### Maximum atomic spin moments across crystals that contain oxygen

This table covers 13 crystals that contain oxygen. Their maximum atomic spin moments were calculated in Quantum ESPRESSO 7.5 at the PBEsol+U level. Before these calculations, the crystal structures were relaxed with PBEsol. No calculation is needed for the mean atomic mass, which the formula fixes.

| crystal | structure | max. spin moment of an atom (μB) | mean atomic mass (u) |
|---|---|---|---|
| Li2MnSiO4 | I-42m | 3.98 | 20.1 |
| SrV2P4O14 | P-1 | 1.51 | 25.6 |
| NaLiMn3O6 | C2 | 3.28 | 26.4 |
| Na3Cr3GeO8 | P2/m | 2.48 | 28.4 |
| TiNi4SiO8 | F-43m | 1.67 | 31.3 |
| TiNi4GeO8 | F-43m | 1.67 | 34.5 |
| CsLiMn3O6 | C2 | 3.24 | 36.4 |
| TiNi4SnO8 | F-43m | 1.67 | 37.8 |
| CdFe2O4 | I4_1/amd | 3.92 | 41.2 |
| BaMnO3 | P6_3mc | 2.71 | 48.1 |
| BaSrNiWO6 | F-43m | 1.72 | 56.3 |
| Ba2NiWO6 | Fm-3m | 1.73 | 61.3 |
| VMnPb3O8 | R3m | 1.64 | 65.8 |

Comparing maximum atomic spin moment with mean atomic mass across the table reveals no clear pattern. Averaged over the 3 entries that contain lithium, the maximum atomic spin moment is 3.50 μB. For the rest it is 2.07 μB. The maximum atomic spin moment of TiNi4SiO8 is 1.67 μB and that of VMnPb3O8 is 1.64 μB, nearly equal, but the mean atomic masses differ clearly, 31.3 u versus 65.8 u. Of all entries, Li2MnSiO4 has the largest maximum atomic spin moment, at 3.98 μB, and SrV2P4O14 the smallest, at 1.51 μB.